Computed density and Fermi velocity of selected crystals of the CsCl type

This table gives the density and Fermi velocity of 10 crystals of the CsCl type, as obtained from revTPSS calculations carried out in VASP.

| crystal | density (g/cm³) | mean Fermi velocity (×10⁵ m/s) |
|---|---|---|
| PtIr | 21.7 | 3.68 |
| FePt | 15.1 | 3.37 |
| HfRu | 14.0 | 7.79 |
| InRh | 11.1 | 4.09 |
| FePd | 9.9 | 3.03 |
| ZnNi | 9.2 | 4.54 |
| TiRh | 8.6 | 3.49 |
| FeNi | 8.6 | 2.75 |
| AlRu | 8.0 | 5.57 |
| LaZn | 6.8 | 4.53 |

No clear trend links the Fermi velocity to the density in this table. Of all entries, PtIr shows the highest density, at 21.7 g/cm³, while LaZn shows the lowest density, at 6.8 g/cm³.